Distance to the site's neighbours, density of states near the Fermi level and change in volume per atom across point defects in crystals that contain aluminium

Here we have 15 point defects in crystals that contain aluminium, and the table gives their distance to the site's neighbours, density of states near the Fermi level and change in volume per atom as we calculate them with PBEsol in the unnamed code.

| crystal | crystal structure | defect | mean distance to neighbours (Å) | DOS within 0.4 eV of the Fermi level (states/eV per atom) | change in volume (%) |
|---|---|---|---|---|---|
| Al6NiPt3 | P3m1 | Cu-doped, cell of 30 atoms | 2.663 | 0.21 | −0.554 |
| Ti2AlC | P6_3/mmc | 25% Sn | 2.997 | 0.39 | 1.772 |
| Al4CoNiPt2 | Amm2 | 25% Cu, +1.5% biaxial strain in the (001) plane | 2.735 | 0.45 | −1.164 |
| LaAlNi4 | P-6m2 | In-doped, cell of 36 atoms | 2.531 | 0.68 | 1.474 |
| Zr3AlIn2 | P4/mmm | Tl-doped, cell of 24 atoms | 3.036 | 0.68 | 1.277 |
| AlPt2 | Pnma | Cd-doped, cell of 24 atoms | 2.761 | 0.39 | 1.673 |
| AlNi3 | Cu3Au type | 11.1% Ge | 2.484 | 0.95 | 0.058 |
| Al | I4/mmm | 3.12% Ru | 2.753 | 0.39 | −1.936 |
| Ti3Ta3Al2C4 | P3m1 | Zr-doped, cell of 48 atoms | 2.200 | 0.34 | 0.984 |
| Ti2AlN | P6_3/mmc | W-doped, cell of 32 atoms | 2.114 | 0.43 | −0.395 |
| Al2Pt | antifluorite | 6.25% Zn | 2.591 | 0.37 | 0.100 |
| ZrAl3 | I4/mmm | 25% W | 2.831 | 0.35 | −3.746 |
| AlCo2Si2 | P-3m1 | Ir-doped, cell of 45 atoms | 2.533 | 0.33 | 1.340 |
| Al7Cu | P2/m | Pb-doped, cell of 32 atoms | 2.973 | 0.40 | 3.113 |
| Al5Mo | P6_322 | 25% Mn | 2.730 | 0.23 | −1.601 |

Tl-doped Zr3AlIn2 has the largest distance to the site's neighbours in the table, 3.036 Å, and W-doped Ti2AlN has the smallest, 2.114 Å. Distance to the site's neighbours goes up and down with no clear relation to change in volume per atom in these crystals. If we split the table, the 3 crystals that contain titanium average 2.437 Å in distance to the site's neighbours, while the rest average 2.718 Å.